### Crystals that contain carbon: elastic constant C44 and elastic constant C33

This table shows the elastic constant C44 and elastic constant C33 of 17 crystals that contain carbon. None of the values is measured: all were calculated in MACE with MACE-MPA-0.

```
crystal     structure  C44 (GPa)  C33 (GPa)
Sc2Hf3C4N         R3m      141.5      405.5
HfW5CN5          P3m1      172.8      778.8
Mn6GaInC2      P4/mmm       85.4      275.7
NbVCS             R3m       51.8      233.9
CaHfB4C4         P4/m       49.0      258.4
Li2CS3       P6_3/mcm       16.9       62.1
AlCdNi6C2      P4/mmm       47.1      279.1
LaB5C            P4mm       79.1      477.6
TiTaNb2C3         R3m        5.5      315.8
TaWMo2C4         P3m1      111.0      724.7
Ta2Al3C4     P6_3/mmc      125.5      309.2
ZrNb2CN2        P-3m1      146.6      374.4
Zr3Ta2CrC6       P3m1      181.1      507.8
Cr2FeSnC       P4/mmm       85.0      329.7
Si5SnPbC5        P3m1        9.8      127.7
CrMo3C2N2       P-3m1      134.4      716.1
Hf4VC5         I4/mmm      154.8      567.6
```

The elastic constant C33 of HfW5CN5, 778.8 GPa, is the highest in the table, while that of Li2CS3, 62.1 GPa, is the lowest. There is a tendency in the table for the elastic constant C33 to be higher where the elastic constant C44 is higher. NbVCS and TiTaNb2C3 are one example that goes against this tendency. NbVCS has the higher elastic constant C44 (51.8 GPa against 5.5 GPa), but its elastic constant C33 is lower: 233.9 GPa against 315.8 GPa. The 4 crystals that contain nitrogen have a mean elastic constant C33 of 568.7 GPa, while the others average 343.8 GPa.